The table gives the substitution energy, change in volume per atom and distance to the site's neighbours of 17 point defects in crystals that contain silicon, all of which I computed at the PET-OMat-S level using UPET.

```
crystal,crystal structure,defect,substitution energy (eV),change in volume (%),mean distance to neighbours (Å)
NiPdSi2,Pmn2_1,"Zn-doped, cell of 32 atoms",0.155,0.3,2.586
SiC,zinc blende,"Al-doped, cell of 32 atoms",1.413,1.3,2.000
BaSi2,P4_332,"Al-doped, cell of 48 atoms",-0.005,0.5,2.527
SiGe7,Cmm2,"P-doped, −1% biaxial strain in the (110) plane, cell of 32 atoms",0.098,-0.3,2.407
Si3Se2O4,C2,"Sb-doped, cell of 27 atoms",2.517,2.0,1.987
Si7C,P-4m2,"B-doped, cell of 32 atoms",1.363,-2.4,1.973
TiSi2C3,P3m1,"Ta-doped, cell of 48 atoms",0.386,0.4,2.031
Si3SnC4,P-43m,"Ga-doped, cell of 32 atoms",-0.566,-1.6,2.024
VCoSi,half-Heusler,"Zn-doped, cell of 24 atoms",2.358,0.8,2.413
TiNiSi4,R-3m,"Pd-doped, cell of 24 atoms",0.555,2.5,2.469
Si11Ge,P3m1,"Mg-doped, cell of 48 atoms",2.062,1.2,2.560
BaCaSi4,P2/m,"Rb-doped, cell of 24 atoms",1.430,0.5,3.271
PtSi,Pnma,"Bi-doped, cell of 32 atoms",4.509,4.7,2.941
Si3Ge7,R3m,"B-doped, cell of 30 atoms",0.826,-2.8,2.144
CoNi2Si6,P-3m1,"Au-doped, cell of 36 atoms",2.620,3.3,2.509
Zr3Ti2Si3,P6_3/mcm,"Hf-doped, cell of 32 atoms",0.093,-0.2,3.129
MoSi2C3,P3m1,"Al-doped, cell of 48 atoms",0.606,0.6,2.004
```

I find the largest change in volume per atom for Bi-doped PtSi and the smallest for B-doped Si3Ge7, at 4.7 % and -2.8 % respectively. In general, the substitution energy is higher where the change in volume per atom is larger, although the trend is not strict. Compare Al-doped BaSi2 and B-doped Si3Ge7. The change in volume per atom of Al-doped BaSi2 is larger (0.5 % against -2.8 %), but its substitution energy is lower (-0.005 eV against 0.826 eV), contrary to the tendency. The mean change in volume per atom is 2.0 % for the 3 crystals that contain nickel and 0.3 % for those that do not. The energies I report are for neutral defects, where the exchanged atoms come from or go to the pure elements.